This report covers 10 films that contain tin. Their band gap, ionisation energy and electron affinity were obtained from r2SCAN+rVV10 calculations carried out with VASP 6.6.1. The crystal structures were relaxed beforehand with PBE, a different method from the one used for these values.

<table>
<tr><th>crystal</th><th>crystal structure</th><th>film</th><th>band gap (eV)</th><th>ionisation energy (eV)</th><th>electron affinity (eV)</th></tr>
<tr><td>SnO2(0001)</td><td>P3_221</td><td>10.6 Å</td><td>2.121</td><td>7.83</td><td>5.7</td></tr>
<tr><td>Sn3S2O4(100)</td><td>–</td><td>7 Å, S at the surface</td><td>0.609</td><td>6.42</td><td>5.8</td></tr>
<tr><td>Tl2CdSnTe4(100)</td><td>I-42m</td><td>13.0 Å</td><td>1.095</td><td>5.62</td><td>4.5</td></tr>
<tr><td>BaAg2SnSe4(010)</td><td>I222</td><td>11.6 Å</td><td>1.325</td><td>5.57</td><td>4.2</td></tr>
<tr><td>SiSnSeO3(100)</td><td>–</td><td>9 Å, Se at the surface</td><td>0.552</td><td>5.33</td><td>4.8</td></tr>
<tr><td>GeSnS2(010)</td><td>Cm</td><td>7.9 Å</td><td>1.202</td><td>5.00</td><td>3.8</td></tr>
<tr><td>SnPbSeS(11-20)</td><td>R3m</td><td>4.3 Å</td><td>1.617</td><td>4.93</td><td>3.3</td></tr>
<tr><td>GeSn(110)</td><td>zinc blende</td><td>6.6 Å, H-capped</td><td>1.102</td><td>4.82</td><td>3.7</td></tr>
<tr><td>Ge3Sn(11-20)</td><td>R3m</td><td>8.5 Å, H-capped</td><td>0.897</td><td>4.66</td><td>3.8</td></tr>
<tr><td>Mg2Sn(111)</td><td>antifluorite</td><td>11.8 Å</td><td>0.442</td><td>3.51</td><td>3.1</td></tr>
</table>

Most crystals with a higher ionisation energy also show a larger electron affinity, but this holds as a tendency rather than a rule. The tendency does not hold for SnPbSeS(11-20) and Ge3Sn(11-20). The ionisation energy of SnPbSeS(11-20) is higher, 4.93 eV compared with 4.66 eV, but its electron affinity, 3.3 eV, is smaller than that of Ge3Sn(11-20), 3.8 eV. The 3 crystals that contain oxygen have a mean electron affinity of 5.4 eV, the others one of 3.8 eV. Among these crystals, Mg2Sn(111) has the smallest electron affinity, 3.1 eV, while Sn3S2O4(100) has the largest electron affinity, 5.8 eV.